The calculations used r2SCAN as implemented in VASP 6.6.1. They were carried out for 9 crystals that contain oxygen. The table gives the resulting mean nearest-neighbour distance, density and band gap. The column of mean atomic mass was not calculated. It is derived from each formula.

```
crystal,mean atomic mass (u),mean nearest-neighbour distance (Å),density (g/cm³),band gap (eV)
Ca2SiO4 (P-3m1),24.61,1.80,3.14,4.963
CdRh2O4 (spinel),54.60,2.07,7.41,1.226
MgCd2O3 (Cm),49.52,2.06,5.55,0.868
BaNb2PbO6 (P4/mmm),62.63,2.21,7.66,0.000
TaPb2BiO6 (P4/mmm),90.03,2.22,9.80,0.000
CaRuO3 (Pnma),37.83,2.05,5.51,0.000
NaO (P4_2/mmc),19.49,2.11,2.03,0.000
BiFeO3 (cubic perovskite),62.56,2.10,8.96,0.000
ZnSn2O3 (P-3m1),58.47,2.35,7.04,0.000
```

No crystal in the table exceeds the density of TaPb2BiO6, which is 9.80 g/cm³. None falls below that of NaO, which is 2.03 g/cm³. Where the density is higher, the mean atomic mass is mostly higher too. An exception appears with CdRh2O4 and ZnSn2O3. With 7.41 g/cm³, CdRh2O4 has the higher density, while ZnSn2O3 has 7.04 g/cm³. The mean atomic mass of CdRh2O4, 54.60 u, is lower than the 58.47 u of ZnSn2O3. Comparison: ZnSn2O3 against CdRh2O4. The mean atomic mass is larger for ZnSn2O3. Its volume per atom is also larger, 13.8 Å³ against 12.2 Å³. Density equals mean atomic mass divided by volume per atom. The volume difference is the reason ZnSn2O3 is less dense.